Films that contain titanium: surface energy, density of states near the Fermi level and work function

The table below contains 7 films that contain titanium. For each of them it gives the surface energy, density of states near the Fermi level and work function, which were calculated with PBE using VASP.

| crystal | crystal structure | film | surface energy (J/m²) | DOS within 0.2 eV of the Fermi level (states/eV per atom) | work function (eV) |
|---|---|---|---|---|---|
| Zr2TiNbN4(010) | C2/m | 6.3 Å | 2.5 | 0.5 | 3.055 |
| Hf3Ti2N5(100) | C2/m | 4.5 Å | 2.4 | 0.5 | 4.222 |
| HfTi4N5(001) | I4/m | 4.3 Å | 1.3 | 0.5 | 2.545 |
| TiVCo2Si2(100) | Pmn2_1 | 3.6 Å | 2.5 | 1.1 | 4.568 |
| ScTiN2(010) | Pmmn | 6.6 Å | 1.2 | 0.3 | 2.735 |
| Ti2TaC3(010) | Immm | 6.6 Å | 1.6 | 0.2 | 3.829 |
| Zr2Ti2NbN5(100) | C2/m | 18.2 Å | 2.5 | 0.4 | 4.103 |

The surface energy and the work function tend to go together in this table: a higher surface energy usually comes with a larger work function. Not every pair follows the trend. Zr2TiNbN4(010), whose surface energy is higher than that of Hf3Ti2N5(100) (2.5 J/m² versus 2.4 J/m²), has a work function of 3.055 eV, which is smaller than the 4.222 eV found for Hf3Ti2N5(100).